Mean nearest-neighbour distance, work function and net spin moment per atom across films that contain ruthenium

This table lists the mean nearest-neighbour distance, work function and net spin moment per atom of 9 films that contain ruthenium. We calculate all values with PBEsol in the unnamed plane-wave code.

```
crystal	crystal structure	film	mean nearest-neighbour distance (Å)	work function (eV)	net moment per atom (μB)
Th2Co3RuAs4(100)	–	8 Å, Ru at the surface	2.43	3.95	0.0
Ta10CoRuMo8(110)	–	9 Å, Ru at the surface	2.66	4.75	0.0
Al9Co8Ru2Ge(101)	–	11 Å, Ge at the surface	2.43	4.37	0.1
TiAl9Co8Ru2(101)	–	11 Å, Ti at the surface	2.42	4.02	0.1
CoRu(001)	–	12 Å, Ru at the surface	2.39	5.15	0.4
CoRh2Ru(100)	–	8 Å, Ru at the surface	2.53	5.36	0.4
Co3Ni2Ru(11-20)	P3m1	6.3 Å	2.38	4.58	1.1
Co6Ru(001)	C2/m	5.5 Å	2.39	4.25	1.4
FeCo4Ru(001)	–	8 Å, Ru at the surface	2.40	5.21	1.5
```

In most cases, a crystal whose mean nearest-neighbour distance is larger has a smaller net spin moment per atom. Compare CoRh2Ru(100) with TiAl9Co8Ru2(101): CoRh2Ru(100) has a larger mean nearest-neighbour distance (2.53 Å against 2.42 Å), and still its net spin moment per atom is larger (0.4 μB against 0.1 μB).